Crystals of space group C222: lattice parameter b and band gap

This screening covers 10 crystals of space group C222. For each crystal, the lattice parameter b and band gap were computed at the PW91 level using SIESTA.

```
crystal,b (Å),band gap (eV)
Si2CO6,8.225,5.9
GeC2O6,8.250,3.6
TiSi3O8,8.847,3.0
TiC2O6,9.051,2.7
Ti3SiO8,9.446,2.0
TiSi2O6,9.472,4.2
Si2SnO6,9.513,3.0
TiGe2O6,9.843,3.7
ZrSi2O6,9.939,5.2
Zr2HfTiO8,10.536,2.9
```

Knowing the band gap of a crystal in this table does not help predict its lattice parameter b. Consider TiC2O6 2.7 eV, TiSi2O6 4.2 eV, TiGe2O6 3.7 eV. Here one element is replaced by the next one down its group, but the band gap does not follow a single trend. Of all crystals listed, Si2CO6 has the largest band gap (5.9 eV). Ti3SiO8 has the smallest band gap (2.0 eV).